Density, mean nearest-neighbour distance and band gap of crystals that contain selenium

For 9 crystals that contain selenium, density, mean nearest-neighbour distance and band gap were calculated with PBEsol using the unnamed plane-wave code. The results are tabulated below.

<table>
<tr><th>crystal</th><th>structure</th><th>density (g/cm³)</th><th>mean nearest-neighbour distance (Å)</th><th>band gap (eV)</th></tr>
<tr><td>Hg6Se5S</td><td>P3m1</td><td>7.98</td><td>2.626</td><td>0.000</td></tr>
<tr><td>PbSe2</td><td>I4/mcm</td><td>7.72</td><td>2.643</td><td>0.000</td></tr>
<tr><td>PdAsSe</td><td>P2_13</td><td>7.70</td><td>2.472</td><td>0.000</td></tr>
<tr><td>NiCuSe2</td><td>P3m1</td><td>6.45</td><td>2.321</td><td>0.000</td></tr>
<tr><td>Zn4Te3Se</td><td>Pm</td><td>5.67</td><td>2.535</td><td>0.807</td></tr>
<tr><td>In2Se3</td><td>Cc</td><td>5.44</td><td>2.585</td><td>0.908</td></tr>
<tr><td>Zn4Se3S</td><td>R3m</td><td>5.11</td><td>2.391</td><td>1.294</td></tr>
<tr><td>Mg2Zn2CdSe5</td><td>I-4m2</td><td>4.57</td><td>2.506</td><td>1.361</td></tr>
<tr><td>Mg2SeS</td><td>R3m</td><td>2.73</td><td>2.479</td><td>2.651</td></tr>
</table>

Separating the 3 crystals that contain sulfur gives a mean band gap of 1.315 eV for them and 0.513 eV for the rest. In most cases, the density decreases as the band gap increases.